We consider 17 crystals of three elements. For each of them, density and formation energy were calculated with PBE, using VASP.

| crystal | structure | density (g/cm³) | formation energy (eV/atom) |
|---|---|---|---|
| Sr3Mo2O7 | I4/mmm | 5.71 | -2.47 |
| SnPbO3 | R3c | 8.74 | -1.39 |
| Mg3CdS4 | P3m1 | 2.74 | -1.22 |
| Pb2P2O7 | Fd-3m | 7.64 | -1.08 |
| Zr3Hf2Se10 | C2/m | 7.05 | -1.02 |
| K3PtO2 | P4_2/mnm | 4.08 | -0.97 |
| WC3O8 | C2 | 4.98 | -0.95 |
| TaCrP2 | Imm2 | 8.53 | -0.60 |
| ZrPtGe2 | Pmn2_1 | 9.89 | -0.57 |
| ZnAl3Pd12 | P4/mmm | 9.91 | -0.53 |
| Al4B3P7 | Cm | 2.56 | -0.35 |
| AlPtMo6 | Pm-3 | 10.66 | -0.19 |
| TaSi5C6 | P31m | 4.91 | -0.05 |
| Zr2V3Zn | R-3m | 6.64 | -0.03 |
| Cd6AgAu | R-3m | 9.79 | -0.02 |
| Ge6SnPb | Pm | 5.70 | 0.12 |
| HfSi2Ge3 | Cm | 5.98 | 0.14 |

Look at the column for the density. Its largest entry, 10.66 g/cm³, is that of AlPtMo6. Its smallest entry, 2.56 g/cm³, is that of Al4B3P7. Now we compare the density with the formation energy. In this table, no clear relation between them can be seen. The density hardly separates Sr3Mo2O7 from Ge6SnPb: 5.71 g/cm³ against 5.70 g/cm³. The formation energy separates them clearly: -2.47 eV/atom against 0.12 eV/atom.